Here you'll find 16 crystals of space group P-4m2. For each, the heat capacity at 300 K, elastic constant C13 and mean nearest-neighbour distance were calculated with PBEsol in VASP 6.6.1.

| crystal | isobaric heat capacity at 300 K (J/(K·mol of atoms)) | C13 (GPa) | mean nearest-neighbour distance (Å) |
|---|---|---|---|
| ZnCd3Te4 | 24.4 | 37.13 | 2.75 |
| Al3BSb4 | 22.3 | 45.17 | 2.55 |
| Si5Ge3 | 21.2 | 55.08 | 2.38 |
| Cd4Se3S | 23.9 | 48.53 | 2.60 |
| Cd3HgTe4 | 24.5 | 36.03 | 2.81 |
| In2AsN | 22.5 | 69.67 | 2.32 |
| ZnCd3S4 | 23.1 | 57.99 | 2.46 |
| MgCd3Te4 | 24.2 | 34.65 | 2.80 |
| SiGe2C | 20.1 | 70.48 | 2.14 |
| Ga3InSb4 | 24.0 | 36.23 | 2.68 |
| Zn2TeSe | 24.0 | 45.72 | 2.51 |
| GaIn3As4 | 23.8 | 45.68 | 2.58 |
| HgCdSe2 | 24.2 | 46.34 | 2.64 |
| InBSb2 | 22.6 | 47.58 | 2.47 |
| Si5Sn3 | 22.0 | 47.61 | 2.51 |
| GaIn3N4 | 19.3 | 123.01 | 2.09 |

There is a general tendency here: the elastic constant C13 is mostly lower where the mean nearest-neighbour distance is larger. Not every pair fits. The mean nearest-neighbour distance of Cd4Se3S is larger than that of Zn2TeSe (2.60 Å against 2.51 Å), and still the elastic constant C13 of Cd4Se3S is higher (48.53 GPa against 45.72 GPa). HgCdSe2 breaks the pattern too when set against Al3BSb4. Its mean nearest-neighbour distance is larger (2.64 Å compared with 2.55 Å), but the elastic constant C13 of HgCdSe2 (46.34 GPa) is higher than that of Al3BSb4 (45.17 GPa). The elastic constant C13 ranges from 34.65 GPa for MgCd3Te4 up to 123.01 GPa for GaIn3N4. The mean elastic constant C13 is 38.38 GPa across the 4 crystals that contain tellurium, compared with 57.78 GPa across the others.